Crystals of three elements, calculated Young's modulus, minimum direct gap, bulk modulus and density

Calculated Young's modulus, minimum direct gap, bulk modulus and density of 6 crystals of three elements (TPSS, VASP 6.6.1).

```
crystal         structure  Young's modulus (GPa)  minimum direct gap (eV)  bulk modulus (GPa)  density (g/cm³)
NaLiCl2            P4/mmm                   43.2                     5.72               26.88              2.1
KPbF3    cubic perovskite                   39.6                     3.23               41.56              4.5
SiGeO4               Cmmm                  412.3                     2.88              264.52              5.2
LiRuN              P6_3mc                   83.8                     0.98              101.79              5.3
PbTiO3   cubic perovskite                  258.8                     1.65              188.89              8.2
HfPbO3   cubic perovskite                  234.1                     2.47              175.16             10.2
```

NaLiCl2 has the largest minimum direct gap (5.72 eV), LiRuN the smallest minimum direct gap (0.98 eV). On the whole, the density is lower where the minimum direct gap is larger. The trend does not hold for HfPbO3 and LiRuN. HfPbO3 has the larger minimum direct gap, 2.47 eV against 0.98 eV, but its density is higher, 10.2 g/cm³ against 5.3 g/cm³.